Calculated here with PBEsol in GPAW: mean nearest-neighbour distance and density of states near the Fermi level of 15 films with (0001) faces, one row per crystal.

```json
[
  {"crystal": "Zr(0001)", "crystal structure": "hcp", "film": "15.4 Å", "mean nearest-neighbour distance (Å)": 3.069, "DOS within 0.2 eV of the Fermi level (states/eV per atom)": 1.3},
  {"crystal": "MgIn2(0001)", "crystal structure": "–", "film": "7 Å, In at the surface", "mean nearest-neighbour distance (Å)": 2.960, "DOS within 0.2 eV of the Fermi level (states/eV per atom)": 0.5},
  {"crystal": "LaCd2Au9(0001)", "crystal structure": "–", "film": "7 Å, Cd at the surface", "mean nearest-neighbour distance (Å)": 2.857, "DOS within 0.2 eV of the Fermi level (states/eV per atom)": 0.3},
  {"crystal": "Ti3In2(0001)", "crystal structure": "–", "film": "12 Å, In at the surface", "mean nearest-neighbour distance (Å)": 2.840, "DOS within 0.2 eV of the Fermi level (states/eV per atom)": 0.7},
  {"crystal": "LaAg2Au9(0001)", "crystal structure": "–", "film": "7 Å, Ag at the surface", "mean nearest-neighbour distance (Å)": 2.832, "DOS within 0.2 eV of the Fermi level (states/eV per atom)": 0.3},
  {"crystal": "TiAg(0001)", "crystal structure": "–", "film": "9 Å, Ag at the surface", "mean nearest-neighbour distance (Å)": 2.783, "DOS within 0.2 eV of the Fermi level (states/eV per atom)": 1.1},
  {"crystal": "Pd2Pt(0001)", "crystal structure": "P-3m1", "film": "13.5 Å", "mean nearest-neighbour distance (Å)": 2.741, "DOS within 0.2 eV of the Fermi level (states/eV per atom)": 2.0},
  {"crystal": "Ti(0001)", "crystal structure": "–", "film": "9 Å, Ti at the surface", "mean nearest-neighbour distance (Å)": 2.712, "DOS within 0.2 eV of the Fermi level (states/eV per atom)": 1.7},
  {"crystal": "Rh(0001)", "crystal structure": "–", "film": "9 Å, Rh at the surface", "mean nearest-neighbour distance (Å)": 2.652, "DOS within 0.2 eV of the Fermi level (states/eV per atom)": 2.0},
  {"crystal": "GaMo6Sn(0001)", "crystal structure": "–", "film": "9 Å, Ga at the surface", "mean nearest-neighbour distance (Å)": 2.651, "DOS within 0.2 eV of the Fermi level (states/eV per atom)": 0.7},
  {"crystal": "Zn(0001)", "crystal structure": "hcp", "film": "20.9 Å", "mean nearest-neighbour distance (Å)": 2.635, "DOS within 0.2 eV of the Fermi level (states/eV per atom)": 0.2},
  {"crystal": "Li3Ga2(0001)", "crystal structure": "R-3m", "film": "18.4 Å", "mean nearest-neighbour distance (Å)": 2.625, "DOS within 0.2 eV of the Fermi level (states/eV per atom)": 0.4},
  {"crystal": "Ru(0001)", "crystal structure": "hcp", "film": "10.6 Å", "mean nearest-neighbour distance (Å)": 2.585, "DOS within 0.2 eV of the Fermi level (states/eV per atom)": 1.1},
  {"crystal": "Cu(0001)", "crystal structure": "hcp", "film": "8.3 Å", "mean nearest-neighbour distance (Å)": 2.521, "DOS within 0.2 eV of the Fermi level (states/eV per atom)": 0.4},
  {"crystal": "Mn3Al3Ir2(0001)", "crystal structure": "–", "film": "8 Å, Al at the surface", "mean nearest-neighbour distance (Å)": 2.462, "DOS within 0.2 eV of the Fermi level (states/eV per atom)": 0.9}
]
```

Across these crystals, density of states near the Fermi level and mean nearest-neighbour distance do not follow each other in any evident way.